### Bulk modulus, elastic constant C33 and maximum zone-centre phonon frequency without LO shift of crystals of space group P-42m: calculated values

Calculations with PET-OMat-S in UPET 0.3.1 provided the bulk modulus, elastic constant C33 and maximum zone-centre phonon frequency without LO shift of the 9 crystals of space group P-42m collected in the following table.

| crystal | bulk modulus (GPa) | C33 (GPa) | max. phonon at Γ, no LO shift (cm⁻¹) |
|---|---|---|---|
| GeSnC6 | 217.11 | 490.7 | 951.34 |
| Al5Ga2InN8 | 175.10 | 257.0 | 771.88 |
| B4SbAs2P | 122.19 | 239.6 | 752.85 |
| Al2GaInN4 | 164.54 | 237.2 | 662.22 |
| YAl2InN4 | 144.65 | 203.9 | 648.11 |
| Y2ScGaN4 | 121.99 | 151.3 | 591.73 |
| MgCdCu4Sn2S8 | 63.19 | 80.8 | 353.44 |
| Ga2FeS4 | 48.39 | 64.7 | 323.78 |
| Zn2CdHgTe4 | 37.88 | 52.4 | 161.06 |

Among the crystals in the table, GeSnC6 has the highest maximum zone-centre phonon frequency without LO shift, at 951.34 cm⁻¹, and Zn2CdHgTe4 has the lowest maximum zone-centre phonon frequency without LO shift, at 161.06 cm⁻¹. The order of the crystals by elastic constant C33 coincides throughout with their order by maximum zone-centre phonon frequency without LO shift.

Computations of this nature leave open whether every one of these crystals can be produced, and a number of them remain theoretical.